# Results for molybdenum-doped crystals: change in volume per atom and distance to the site's neighbours

Calculated values of change in volume per atom and distance to the site's neighbours are given below for 10 molybdenum-doped crystals. All calculations were performed with MACE-MPA-0 in MACE 0.3.16.

```
crystal	crystal structure	defect	change in volume (%)	mean distance to neighbours (Å)
GeTe	R3m	Mo-doped, cell of 32 atoms	-1.9	2.89
ZrO2	P4_2/nmc	Mo-doped, cell of 24 atoms	-1.0	2.05
HfTaNbC3	I4mm	Mo-doped, cell of 30 atoms	-0.5	2.26
HfN	rock salt	Mo-doped, cell of 32 atoms	-0.3	2.29
K2TaNbO6	Fm-3m	Mo-doped, cell of 40 atoms	-0.2	2.00
W	Pm-3n	Mo-doped, cell of 32 atoms	0.0	2.83
WSi2	I4/mmm	Mo-doped, −1.2% biaxial strain in the (001) plane, cell of 27 atoms	0.0	2.60
IrRu	Cm	Mo-doped, cell of 30 atoms	0.5	2.73
TiCrC2	R-3m	Mo-doped, cell of 28 atoms	2.2	2.11
HfTi2WO8	Cmm2	Mo-doped, cell of 24 atoms	2.7	2.15
```

At the top of the range in change in volume per atom stands Mo-doped HfTi2WO8 with 2.7 %. At the bottom stands Mo-doped GeTe with -1.9 %. No clear relation between the distance to the site's neighbours and the change in volume per atom is seen in this table.